# Crystals of space group P3m1: minimum direct gaps

Listed are 14 crystals of space group P3m1 together with their minimum direct gaps. The numbers come from calculations with PBE+D3(BJ), run in Quantum ESPRESSO 7.5. The crystal structures were relaxed beforehand with PBEsol, a different method from the one used for the values here. The mean atomic mass is not a calculated result. It follows directly from the chemical formula.

```
crystal,minimum direct gap (eV),mean atomic mass (u)
MgZn3O4,1.2,35.56
Al2GaAs2P,1.4,50.75
MgCd3Se2S2,0.9,72.95
Zn2Cd4Se3S3,0.8,76.12
Al2GaP3,2.1,36.10
SiC5,3.2,14.69
Zn3SeS2,1.6,56.54
Be2CdHgS4,0.9,57.41
Li3Ag3I5Br,1.6,88.24
Al2InAs3,0.9,65.59
Ga2InP3,1.0,57.86
Mg2HgSeS2,1.0,65.38
Li3Ag3BrCl5,1.6,50.13
Cd3HgTe4,0.2,131.03
```

At 3.2 eV, SiC5 tops the table in minimum direct gap, while Cd3HgTe4 sits at the bottom with 0.2 eV. As a rough rule in this set, the higher the mean atomic mass, the smaller the minimum direct gap, with some pairs breaking the pattern. Li3Ag3I5Br runs against this trend. Its mean atomic mass is higher than that of Be2CdHgS4 (88.24 u against 57.41 u), yet its minimum direct gap is larger (1.6 eV against 0.9 eV).